# Point defects in crystals that contain indium, computed outward shift of the neighbours and maximum shift of a host atom

Below are outward shift of the neighbours and maximum shift of a host atom of 10 point defects in crystals that contain indium. The values come from PET-OMat-S calculations run in UPET.

| crystal | crystal structure | defect | mean outward shift of neighbours (Å) | max. shift of a host atom (Å) |
|---|---|---|---|---|
| AlIn2Sb2P | P3m1 | In vacancy (next to 1 P and 3 Sb), cell of 23 atoms | -0.4 | 0.5 |
| AlIn2Sb3 | P3m1 | In vacancy (site 2 of 2), cell of 23 atoms | -0.3 | 0.4 |
| Ga3In2Sb5 | R3m | Sb vacancy (site 2 of 5), cell of 29 atoms | -0.3 | 0.6 |
| AlIn4As5 | R3m | As vacancy (site 3 of 5), cell of 29 atoms | -0.2 | 0.3 |
| Al2Ga2In3Sb7 | R3m | Ga-on-Sb antisite (site 4 of 7), cell of 42 atoms | -0.2 | 0.3 |
| AlInSbAs | R3m | As-on-Sb antisite, cell of 28 atoms | -0.1 | 0.2 |
| AgInTe2 | R-3m | Te-on-In antisite, cell of 28 atoms | 0.1 | 0.1 |
| Sc2AlInN4 | P3m1 | Sc-on-Al antisite, cell of 32 atoms | 0.1 | 0.1 |
| GaInCdO4 | R3m | In vacancy, cell of 27 atoms | 0.2 | 0.3 |
| AlInO3 | Cm | In-on-Al antisite (4-fold site), cell of 30 atoms | 0.2 | 0.3 |

The 5 crystals that contain antimony have a mean outward shift of the neighbours of -0.3 Å. The others average 0.1 Å. In most pairs of crystals, the one with the larger maximum shift of a host atom has the smaller outward shift of the neighbours.

The tendency does not hold for the In vacancy in GaInCdO4 and the As-on-Sb antisite in AlInSbAs. Despite a larger maximum shift of a host atom (0.3 Å against 0.2 Å), the In vacancy in GaInCdO4 has a larger outward shift of the neighbours, 0.2 Å against -0.1 Å. Comparing the In-on-Al antisite in AlInO3 with the Te-on-In antisite in AgInTe2 gives a further exception. With 0.3 Å, the maximum shift of a host atom of the In-on-Al antisite in AlInO3 is larger than the 0.1 Å of the Te-on-In antisite in AgInTe2, but the outward shift of the neighbours of the In-on-Al antisite in AlInO3 is larger: 0.2 Å versus 0.1 Å.